Table 1 lists the formation energy and density of states near the Fermi level of 11 crystals of space group Cm. I calculated all values with optB88-vdW in CP2K.

```
crystal    formation energy (eV/atom)  DOS within 0.2 eV of the Fermi level (states/eV per atom)
Ga2Ge2Te5                       −0.12                                                        0.4
ZrMoS4                          −1.24                                                        0.6
VWS4                            −1.11                                                        0.5
W2MoSi5Ge                       −0.11                                                        0.1
Ge7Sn3                           0.05                                                        0.1
HfMoS4                          −1.26                                                        0.6
ZrW3Si5                         −0.07                                                        0.4
Sn5C3                            1.01                                                        0.2
ReMoS4                          −0.78                                                        0.5
MoSnS4                          −0.48                                                        0.3
TiMoS4                          −1.18                                                        0.6
```

I observe a general tendency for the formation energy to be lower in crystals whose density of states near the Fermi level is higher, with some exceptions. This does not hold for ZrW3Si5 and MoSnS4. Although ZrW3Si5 has the higher density of states near the Fermi level (0.4 states/eV per atom against 0.3 states/eV per atom), its formation energy (−0.07 eV/atom) is higher than that of MoSnS4 (−0.48 eV/atom).